## Point defects in crystals that contain manganese: change in volume per atom and distance to the site's neighbours

None of the values in this table are measured. The change in volume per atom and distance to the site's neighbours of these 15 point defects in crystals that contain manganese come from MACE-MPA-0 calculations carried out in MACE 0.3.16.

```
crystal     crystal structure                                           defect  change in volume (%)  mean distance to neighbours (Å)
MnPt3              Cu3Au type                       Sn-doped, cell of 32 atoms                   1.2                             2.82
MnGa                   P4/mmm  25% Mo, +1.5% biaxial strain in the (001) plane                   4.4                             2.72
NaMnSb                 P4/nmm                       Fe-doped, cell of 24 atoms                  −1.4                             2.70
Mn3Ni3AsP2                P-6                                           25% Bi                   9.3                             2.67
VMn                 CsCl type                                         6.25% Mo                   1.6                             2.54
MnP4                      P-1                       Pb-doped, cell of 30 atoms                   3.6                             2.52
MnAlCo2               Heusler                       Cu-doped, cell of 32 atoms                  −0.1                             2.49
MnAl4Ni3               P4/mmm                                         6.25% Ge                   0.2                             2.48
MnAlCoSi                F-43m                       As-doped, cell of 32 atoms                   1.0                             2.46
Mn2AlB2                  Cmmm                       Br-doped, cell of 25 atoms                  17.6                             2.24
MgMnMo2N4               P-3m1                       Cu-doped, cell of 32 atoms                  −0.3                             2.23
MnIn2O4                spinel                        N-doped, cell of 28 atoms                   0.3                             2.14
LiNbMnO4               P4_322                        F-doped, cell of 28 atoms                   1.5                             2.08
MnNi6O8                 Fm-3m                                          6.25% N                   0.4                             2.06
MnO2                   P4_2nm                        H-doped, cell of 36 atoms                   0.9                             1.94
```

Of all the crystals listed, Sn-doped MnPt3 has the largest distance to the site's neighbours (2.82 Å) and H-doped MnO2 the smallest (1.94 Å). If you look for a link between distance to the site's neighbours and change in volume per atom in these data, you will not find a clear one. Averaged over the 4 crystals that contain oxygen, the distance to the site's neighbours is 2.06 Å, compared with 2.53 Å for the remaining ones. Fe-doped NaMnSb and Mn3Ni3AsP2 with 25% Bi have nearly the same distance to the site's neighbours, 2.70 Å and 2.67 Å, but clearly different changes in volume per atom: −1.4 % and 9.3 %.